## Computed net spin moment per atom and formation energy for crystals that contain chromium

What the table holds is the net spin moment per atom and formation energy of 9 crystals that contain chromium, and every value comes from a PBE+U calculation run in VASP 6.6.1.

```json
[
  {"crystal": "Cr2S3O10", "structure": "P2_1/m", "net moment per atom (μB)": 0.00, "formation energy (eV/atom)": -1.846},
  {"crystal": "K2Cr8O17", "structure": "C2/m", "net moment per atom (μB)": 0.59, "formation energy (eV/atom)": -1.982},
  {"crystal": "Cr8AgO13", "structure": "R-3", "net moment per atom (μB)": 1.04, "formation energy (eV/atom)": -2.063},
  {"crystal": "Li5CrO4", "structure": "Pmmn", "net moment per atom (μB)": 0.00, "formation energy (eV/atom)": -2.081},
  {"crystal": "V2Cr2O7", "structure": "Ima2", "net moment per atom (μB)": 0.73, "formation energy (eV/atom)": -2.134},
  {"crystal": "V4Cr2O13", "structure": "Fmmm", "net moment per atom (μB)": 0.32, "formation energy (eV/atom)": -2.209},
  {"crystal": "YCr3CuO8", "structure": "P3m1", "net moment per atom (μB)": 0.46, "formation energy (eV/atom)": -2.242},
  {"crystal": "Mg3CrB2O8", "structure": "Pc", "net moment per atom (μB)": 0.14, "formation energy (eV/atom)": -2.822},
  {"crystal": "BaLa3Cr4O12", "structure": "Pm", "net moment per atom (μB)": 0.00, "formation energy (eV/atom)": -3.016}
]
```

Look at Cr8AgO13 and Li5CrO4. Their formation energy is nearly the same (−2.063 eV/atom, −2.081 eV/atom), but the net spin moment per atom is not: 1.04 μB for Cr8AgO13, 0.00 μB for Li5CrO4. Knowing the formation energy of one of these crystals wouldn't let us guess its net spin moment per atom with any confidence.